## Calculated maximum zone-centre phonon frequency without LO shift and mean nearest-neighbour distance of crystals that contain silicon

The maximum zone-centre phonon frequency without LO shift and mean nearest-neighbour distance reported here for 11 crystals that contain silicon are calculated values. I obtained them with PBEsol, as implemented in GPAW 26.7.0, and list them in the table.

```
crystal	structure	max. phonon at Γ, no LO shift (cm⁻¹)	mean nearest-neighbour distance (Å)
NaSr2SiBr	P4mm	270	2.970
NaSr2SiI	P4mm	278	3.018
CoSi	CsCl type	282	2.392
HfSiGe2	P-4m2	330	2.471
CrSi2	P6_222	482	2.458
Si11Sn	P-4m2	496	2.380
Si7Ge	Pmm2	502	2.360
VSiC2	P3m1	799	1.900
Si6GeC5	P31m	804	1.939
CdSiN2	R3m	1064	1.833
SiO2	P4_12_12	1171	1.630
```

The calculated maximum zone-centre phonon frequency without LO shift is lowest for NaSr2SiBr, with 270 cm⁻¹, and highest for SiO2, with 1171 cm⁻¹. On the whole, the mean nearest-neighbour distance falls as the maximum zone-centre phonon frequency without LO shift rises: where the maximum zone-centre phonon frequency without LO shift is higher, the mean nearest-neighbour distance is mostly smaller. I find a departure from this tendency in NaSr2SiI and NaSr2SiBr. The maximum zone-centre phonon frequency without LO shift is 278 cm⁻¹ for NaSr2SiI and 270 cm⁻¹ for NaSr2SiBr, so it is higher for NaSr2SiI, yet the mean nearest-neighbour distance of NaSr2SiI, 3.018 Å, is larger than the 2.970 Å of NaSr2SiBr. With maximum zone-centre phonon frequencies without LO shift of 278 cm⁻¹ and 282 cm⁻¹, NaSr2SiI and CoSi are almost alike in this respect. Their mean nearest-neighbour distances, however, are distinctly different: 3.018 Å and 2.392 Å.